Computed band gaps for a set of crystals that contain tin

The table below gives the band gaps of 8 crystals that contain tin, as calculated with HSE06 in VASP 6.6.1. All structures used here were first relaxed with rev-vdW-DF2. The mean atomic mass is not a result of the calculations. It follows directly from the chemical formula.

| crystal | structure | mean atomic mass (u) | band gap (eV) |
|---|---|---|---|
| GeSnS2 | Cc | 64 | 1.55 |
| SrSnCO | P3m1 | 59 | 1.24 |
| Sn2S3 | Pnma | 67 | 1.09 |
| Sn2SeS | Pmc2_1 | 87 | 0.98 |
| Ge2SnTe2Se | P3m1 | 100 | 0.77 |
| SnPb2Te2Se | P3m1 | 145 | 0.69 |
| HfWSnSe6 | P3m1 | 106 | 0.00 |
| Sn3Te2Se4 | P-3m1 | 103 | 0.00 |

The mean band gap is 0.49 eV for the 5 crystals that contain selenium, as against 1.29 eV for the rest of the table. A tendency is apparent: the band gap is mostly smaller in those crystals where the mean atomic mass is higher. An exception is found in SnPb2Te2Se and Sn3Te2Se4. The mean atomic mass of SnPb2Te2Se is higher (145 u against 103 u), but its band gap, at 0.69 eV, is larger than that of Sn3Te2Se4, at 0.00 eV.